Mean nearest-neighbour distance, formation energy and density of crystals that contain zirconium

The mean nearest-neighbour distance, formation energy and density in this table come from vdW-DF-cx calculations in SIESTA and cover 12 crystals that contain zirconium. Mean atomic masses are not from the calculations but from the formulas.

```
crystal       structure  mean nearest-neighbour distance (Å)  formation energy (eV/atom)  density (g/cm³)  mean atomic mass (u)
ZrBN2Cl           I-4m2                                 1.80                     -1.4458            4.022                 33.10
ZrZn4Si2GeN8         P1                                 1.86                     -0.9529            5.367                 37.10
ZrHfTiSiO8         Pmm2                                 1.84                     -3.2353            3.719                 39.47
ZrGe2SnO8           P-1                                 1.94                     -2.1873            6.470                 40.27
ZrTi3Si3Ge           Pm                                 2.53                     -0.7960            5.144                 48.96
ZrHf2Ti3H6           Pm                                 1.90                     -0.4411            7.410                 49.82
BaZrO3             Imma                                 2.26                     -3.6081            6.195                 55.31
ZrSi               Pnma                                 2.60                     -1.0112            5.655                 59.65
ZrAl2Ru           F-43m                                 2.74                     -0.5203            6.427                 61.56
ZrHfN2             C2/m                                 2.26                     -2.1478           10.521                 74.43
Zr10AlCd6Sn       P-31m                                 2.90                     -0.1417            7.500                 96.24
ZrTiSn2Te8         P2/m                                 2.87                     -0.4438            6.229                116.44
```

Of all entries, ZrHfN2 has the highest density, at 10.521 g/cm³, and ZrHfTiSiO8 has the lowest, at 3.719 g/cm³. Sorting by density puts the crystals roughly, but not exactly, in order of rising mean atomic mass. One case against the trend: for ZrGe2SnO8 the density is 6.470 g/cm³ and the mean atomic mass is 40.27 u, for ZrSi the density is 5.655 g/cm³ and the mean atomic mass is 59.65 u. The higher density here comes with the lower mean atomic mass. ZrSi has the heavier atoms and still the lower density. Density is the mean atomic mass over the volume per atom, and each atom of ZrSi takes up more room, 17.52 Å³ compared with 10.33 Å³ for ZrGe2SnO8. Mean density: 4.971 g/cm³ for the 4 crystals that contain silicon, 6.847 g/cm³ for all others.

Not every crystal here is known to be makeable. Calculations like these don't answer that question, and some of the crystals exist only on paper.